# Crystals that contain lithium: formation energy, volume per atom and density

This table holds calculated formation energy, volume per atom and density for 16 crystals that contain lithium. The method is PET-MAD-S 1.6, and the program is UPET. Mean atomic mass comes straight from the formula, not from the calculations.

\begin{tabular}{lrrrr}
\hline
crystal & mean atomic mass (u) & formation energy (eV/atom) & volume per atom (Å³) & density (g/cm³) \\
\hline
LiCuIBr (R3m) & 69.32 & -0.96 & 26.348 & 4.369 \\
Ca2Li2SbAs (Pmm2) & 48.45 & -1.01 & 23.471 & 3.428 \\
LiMgBi (half-Heusler) & 80.08 & -0.33 & 22.605 & 5.882 \\
Li2GeSeS2 (Cc) & 38.27 & -1.00 & 21.407 & 2.968 \\
Li2MgGa (P6\_3/mmc) & 26.98 & -0.19 & 18.890 & 2.371 \\
Li4MgHg2Ge (R3m) & 65.73 & -0.30 & 17.578 & 6.210 \\
Li2Ag3Au3 (P-3m1) & 116.05 & -0.25 & 16.550 & 11.643 \\
LiCuCl2 (P4/mmm) & 35.35 & -1.25 & 16.529 & 3.551 \\
LiTiS2 (P-3m1) & 29.73 & -1.67 & 15.829 & 3.119 \\
Li3GeC2 (Imm2) & 19.58 & 0.27 & 15.302 & 2.125 \\
Li3Ge (Fm-3m) & 23.36 & -0.35 & 14.827 & 2.616 \\
Li2CuGe (F-43m) & 37.51 & -0.34 & 12.853 & 4.847 \\
LiZnC12 (P6/mmm) & 15.46 & -0.01 & 12.445 & 2.063 \\
CaLiGaF6 (P-31c) & 25.64 & -3.46 & 12.072 & 3.526 \\
Li2CN2 (I4/mmm) & 10.78 & -0.82 & 11.667 & 1.534 \\
Li3AgB4C4 (P2/m) & 18.33 & -0.26 & 8.354 & 3.644 \\
\hline
\end{tabular}

The density ranges from 1.534 g/cm³ for Li2CN2 up to 11.643 g/cm³ for Li2Ag3Au3. Crystals with a higher mean atomic mass mostly have a higher density too.

Li3AgB4C4 and Li2GeSeS2 are one counterexample. The mean atomic mass of Li2GeSeS2 (38.27 u) is higher than that of Li3AgB4C4 (18.33 u), but the density of Li2GeSeS2 (2.968 g/cm³) is lower than that of Li3AgB4C4 (3.644 g/cm³). Volume per atom: 21.407 Å³ for Li2GeSeS2, 8.354 Å³ for Li3AgB4C4. Density is mean atomic mass over this volume, so although the atoms of Li2GeSeS2 are heavier, the larger volume makes it the less dense of the two. Mean density: 2.341 g/cm³ for the 4 crystals that contain carbon, 4.544 g/cm³ for all others.